For 12 crystals of three elements, the Grüneisen parameter and Young's modulus were calculated with PET-OMAD-S in UPET. The results are given below.

```
crystal   structure  Grüneisen parameter at 300 K  Young's modulus (GPa)
CdPb2Te3      P-3m1                           1.9                     45
La2AsP       P4/mmm                           0.9                     45
SrCaTe2      P4/mmm                           1.3                     58
Zn2TeSe         R3m                           0.9                     64
GaAl3As4         Pm                           0.5                     91
CaIrSi3        I4mm                           1.9                     97
YRu2Ge2      I4/mmm                           1.6                    148
CaNi2P2      I4/mmm                           1.8                    187
Ta4As3P          C2                           1.5                    243
B4P3N            Cm                           0.9                    346
SiGeO4       I4_1md                           1.3                    394
Zr2NbB6        R-3m                           1.7                    461
```

Crystals that contain arsenic, 3 in total, average 1.0 in Grüneisen parameter, compared with 1.5 for the remaining ones. In this set, the Grüneisen parameter does not follow the Young's modulus in any clear way.